The table lists the distance to the site's neighbours, maximum gap near the Fermi level and change in volume per atom of 6 point defects in crystals that contain hydrogen, calculated with r2SCAN+D3(BJ) in VASP 6.6.1.

| crystal | crystal structure | defect | mean distance to neighbours (Å) | max. gap near the Fermi level (eV) | change in volume (%) |
|---|---|---|---|---|---|
| ScHO2 | Cmc2_1 | 12.5% N | 1.03 | 2.759 | 3.396 |
| SiH | P-3m1 | Sb-doped, cell of 36 atoms | 1.71 | 1.683 | 2.962 |
| H6C6Br3N | P2_1/m | I-doped, cell of 32 atoms | 2.10 | 3.706 | 2.191 |
| Mg2H2O3 | P-3m1 | N-doped, cell of 28 atoms | 2.16 | 2.417 | 2.017 |
| CaH2O2 | P-3m1 | N-doped, cell of 30 atoms | 1.02 | 3.452 | 1.205 |
| ZnCdH4O4 | P2/m | Al-doped, cell of 40 atoms | 1.93 | 2.546 | 0.736 |

Of all entries, N-doped Mg2H2O3 reaches the largest distance to the site's neighbours (2.16 Å), while N-doped CaH2O2 shows the smallest (1.02 Å). We find no clear link between the distance to the site's neighbours and the maximum gap near the Fermi level in this set.